# Maximum shift of a host atom and outward shift of the neighbours in a set of point defects in crystals that contain sodium

For 11 point defects in crystals that contain sodium, the maximum shift of a host atom and outward shift of the neighbours given below were calculated with PBE using VASP 6.6.1.

| crystal | crystal structure | defect | max. shift of a host atom (Å) | mean outward shift of neighbours (Å) |
|---|---|---|---|---|
| NaAg2SbS4 | I-42m | Na vacancy, cell of 31 atoms | 0.126 | -0.112 |
| Na5AgF6 | P2/m | Na vacancy (site 3 of 3), cell of 23 atoms | 0.261 | 0.130 |
| Na2Ag2BrCl3 | Pmm2 | Cl-on-Br antisite, +2.4% biaxial strain in the (001) plane, cell of 32 atoms | 0.097 | -0.074 |
| Cs2Na2TeS | P4mm | Cs vacancy (14-fold site), cell of 23 atoms | 0.250 | -0.048 |
| Na3SbSe3 | P2_13 | Sb vacancy, cell of 27 atoms | 2.190 | -0.302 |
| Na3ICl2 | P-3m1 | Na vacancy (next to 6 Cl), cell of 23 atoms | 0.287 | 0.118 |
| Na2MnZnSb2 | P-4m2 | Na vacancy, cell of 23 atoms | 0.089 | -0.012 |
| NaSrIn3P4 | P-43m | In vacancy, cell of 35 atoms | 0.831 | 0.689 |
| Na2MgPb | P6_3/mmc | Na vacancy, cell of 31 atoms | 0.575 | -0.169 |
| Na2CuAgO4 | Amm2 | Cu-on-Ag antisite, +0.5% biaxial strain in the (100) plane, cell of 32 atoms | 0.165 | -0.145 |
| NaSbSeS | R3m | Se-on-Na antisite, cell of 28 atoms | 0.361 | 0.075 |

The largest outward shift of the neighbours belongs to the In vacancy in NaSrIn3P4, at 0.689 Å. The smallest belongs to the Sb vacancy in Na3SbSe3, at -0.302 Å. The maximum shift of a host atom does not follow the outward shift of the neighbours in any clear way here.